## Data memo: change in volume per atom, substitution energy, distance to the site's neighbours and density of states near the Fermi level of niobium-doped crystals

Below are calculated values of change in volume per atom, substitution energy, distance to the site's neighbours and density of states near the Fermi level for 10 niobium-doped crystals. All calculations used r2SCAN in the unnamed code.

```
crystal    crystal structure                      defect  change in volume (%)  substitution energy (eV)  mean distance to neighbours (Å)  DOS within 0.4 eV of the Fermi level (states/eV per atom)
YZrN2                   R-3m  Nb-doped, cell of 28 atoms                  -0.9                       1.7                             2.31                                                        0.2
HfB2                  P6/mmm  Nb-doped, cell of 24 atoms                  -0.9                       0.9                             2.49                                                        0.1
Pd                       fcc  Nb-doped, cell of 27 atoms                   0.4                      -3.0                             2.73                                                        1.4
V3Ni                   Pm-3n  Nb-doped, cell of 32 atoms                   1.3                       0.4                             2.75                                                        1.3
ZrHfN                 Pmn2_1  Nb-doped, cell of 24 atoms                  -1.2                       0.5                             2.23                                                        0.4
Ta2Ni3                P4/nmm  Nb-doped, cell of 40 atoms                   0.0                       0.3                             2.59                                                        0.5
V3Si                   Pm-3n  Nb-doped, cell of 32 atoms                   1.2                       0.4                             2.77                                                        1.1
Ti4O5                   I4/m  Nb-doped, cell of 36 atoms                   1.2                       1.8                             2.15                                                        0.4
Ti3In3Ir2              P-62m  Nb-doped, cell of 24 atoms                   0.4                       0.9                             2.92                                                        0.5
Ti2TaVSi4               Pmm2  Nb-doped, cell of 32 atoms                   1.3                      -0.2                             2.81                                                        0.5
```

As a rule, the density of states near the Fermi level is lower for the crystals whose substitution energy is higher. Nb-doped V3Ni departs from the tendency relative to Nb-doped Ti2TaVSi4: a higher substitution energy (0.4 eV against -0.2 eV) with a higher density of states near the Fermi level (1.3 states/eV per atom against 0.5 states/eV per atom). Another deviation occurs between Nb-doped Ti4O5 and Nb-doped HfB2. The substitution energy is higher for Nb-doped Ti4O5 (1.8 eV) than for Nb-doped HfB2 (0.9 eV), whereas the density of states near the Fermi level is higher for Nb-doped Ti4O5 (0.4 states/eV per atom) than for Nb-doped HfB2 (0.1 states/eV per atom). The 3 crystals that contain vanadium have a mean density of states near the Fermi level of 1.0 states/eV per atom. The others average 0.5 states/eV per atom.

Each defect is neutral, and its energy is taken with respect to the pure elements as the source or sink of atoms.